## Computed elastic constant C11 and elastic constant C12 of crystals of the Cu3Au type that contain aluminium

For 8 crystals of the Cu3Au type that contain aluminium I computed elastic constant C11 and elastic constant C12 at the MACE-MPA-0 level in MACE 0.3.16. The table gives the values.

\begin{tabular}{lrr}
\hline
crystal & C11 (GPa) & C12 (GPa) \\
\hline
Al3Pt & 200.98 & 109 \\
HfAl3 & 182.62 & 83 \\
Al3Fe & 182.53 & 101 \\
TiAl3 & 177.98 & 83 \\
ZrAl3 & 169.56 & 75 \\
Zr3Al & 144.62 & 98 \\
Al3Ag & 112.05 & 62 \\
La3Al & 61.83 & 23 \\
\hline
\end{tabular}

The highest elastic constant C12 in the table belongs to Al3Pt (109 GPa), the lowest to La3Al (23 GPa). As a rule, the elastic constant C11 is higher where the elastic constant C12 is higher, though not in every case. Zr3Al and HfAl3 are an exception. Zr3Al has the higher elastic constant C12 (98 GPa against 83 GPa). Yet its elastic constant C11 is lower, at 144.62 GPa against 182.62 GPa. For the series TiAl3 83 GPa, ZrAl3 75 GPa, HfAl3 83 GPa, in which one element moves down its group, I find that the elastic constant C12 goes up at some steps and down at others.